## Calculated maximum shift of a host atom and outward shift of the neighbours of point defects in crystals that contain silicon

Calculations with GFN1-xTB in tblite 0.8.0 were carried out for 19 point defects in crystals that contain silicon, and the resulting maximum shift of a host atom and outward shift of the neighbours are tabulated below.

| crystal | crystal structure | defect | max. shift of a host atom (Å) | mean outward shift of neighbours (Å) |
|---|---|---|---|---|
| Si2Ge3Sn | P3m1 | Ge vacancy (next to 4 Si), cell of 23 atoms | 2.32 | -0.647 |
| SiGe5Sn2 | P3m1 | Ge vacancy (site 1 of 5), −2.4% biaxial strain in the (0001) plane, cell of 31 atoms | 2.13 | -0.610 |
| Si2Sn | P3m1 | Sn vacancy (site 2 of 4), cell of 35 atoms | 0.90 | -0.878 |
| Si3Sn | P3m1 | Sn vacancy, cell of 35 atoms | 0.87 | -0.682 |
| SiGe | Imm2 | Ge vacancy, +1.2% biaxial strain in the (110) plane, cell of 31 atoms | 0.64 | -0.465 |
| Si3Ge2SnC2 | P3m1 | Ge vacancy (site 2 of 2), cell of 31 atoms | 0.57 | -0.485 |
| SiC | P6_3mc | C-on-Si antisite (site 2 of 2), −0.75% biaxial strain in the (0001) plane, cell of 32 atoms | 0.29 | -0.241 |
| Si5GeN8 | R-3m | Si vacancy (4-fold site), cell of 27 atoms | 0.26 | 0.246 |
| Si3Ge3SnC | P3m1 | Ge-on-Sn antisite, cell of 32 atoms | 0.25 | -0.247 |
| Si3Ge5Sn2 | R3m | Si-on-Sn antisite (next to 4 Ge), cell of 30 atoms | 0.22 | -0.177 |
| SiC4 | R3m | C vacancy (site 4 of 8), cell of 39 atoms | 0.21 | 0.154 |
| Si2GeSn | R3m | Ge-on-Sn antisite, cell of 52 atoms | 0.17 | -0.145 |
| SiGe2Sn | P-4m2 | Sn-on-Ge antisite, cell of 32 atoms | 0.17 | 0.158 |
| Si4Ge3Sn | P3m1 | Si vacancy (next to 4 Ge), cell of 31 atoms | 0.12 | -0.082 |
| SiGe3 | R-3m | Ge vacancy (site 3 of 3), cell of 31 atoms | 0.12 | -0.111 |
| Co4Si3Ge | R3 | Co vacancy (next to 6 Co, 1 Ge and 6 Si), cell of 31 atoms | 0.08 | -0.015 |
| Si3Ge3Sn2 | Pm | Ge-on-Si antisite (next to 1 Ge and 3 Sn), cell of 32 atoms | 0.08 | 0.034 |
| Si3Ge5 | Cm | Si-on-Ge antisite (site 4 of 10), cell of 32 atoms | 0.05 | -0.035 |
| SiGe4 | R-3m | Si-on-Ge antisite (site 4 of 4), cell of 30 atoms | 0.04 | -0.038 |

Of the crystals listed, the Ge vacancy in Si2Ge3Sn has the largest maximum shift of a host atom (2.32 Å), while the Si-on-Ge antisite in SiGe4 has the smallest maximum shift of a host atom (0.04 Å). The maximum shift of a host atom and the outward shift of the neighbours are seen to move in opposite directions in most cases, so that crystals with a larger maximum shift of a host atom tend to show a smaller outward shift of the neighbours.

An exception to this is found in the Si vacancy in Si5GeN8 and the Si vacancy in Si4Ge3Sn. The maximum shift of a host atom of the Si vacancy in Si5GeN8 is larger (0.26 Å against 0.12 Å), yet its outward shift of the neighbours is larger, at 0.246 Å compared with -0.082 Å. The same is observed for the Sn-on-Ge antisite in SiGe2Sn relative to the Si-on-Ge antisite in SiGe4: with 0.17 Å against 0.04 Å, the maximum shift of a host atom of the Sn-on-Ge antisite in SiGe2Sn is larger, and yet its outward shift of the neighbours is larger, at 0.158 Å compared with -0.038 Å.